**Density of states near the Fermi level and maximum atomic spin moment of point defects in crystals that contain lithium**

This entry gives density of states near the Fermi level and maximum atomic spin moment for 6 point defects in crystals that contain lithium. The values come from PBE calculations in SIESTA. The calculations use structures relaxed beforehand with PBEsol.

| crystal | crystal structure | defect | DOS within 0.4 eV of the Fermi level (states/eV per atom) | max. spin moment of an atom (μB) |
|---|---|---|---|---|
| LiTi2O4 | Imm2 | Mo-doped, cell of 35 atoms | 0.207 | 0.93 |
| Li2Fe2AsP | P4mm | Li-on-P antisite, cell of 24 atoms | 0.493 | 1.88 |
| Li2FeCl4 | Cmmm | Fe-on-Li antisite, cell of 28 atoms | 0.400 | 3.47 |
| LiMnAs | P4/nmm | C interstitial, cell of 25 atoms | 0.242 | 3.72 |
| LiMg6MnO8 | P4/mmm | H-doped, cell of 32 atoms | 0.073 | 3.98 |
| LiInAg2 | Heusler | Mn-doped, cell of 32 atoms | 0.316 | 4.15 |

Maximum atomic spin moment says little about density of states near the Fermi level in this set. No clear pattern shows.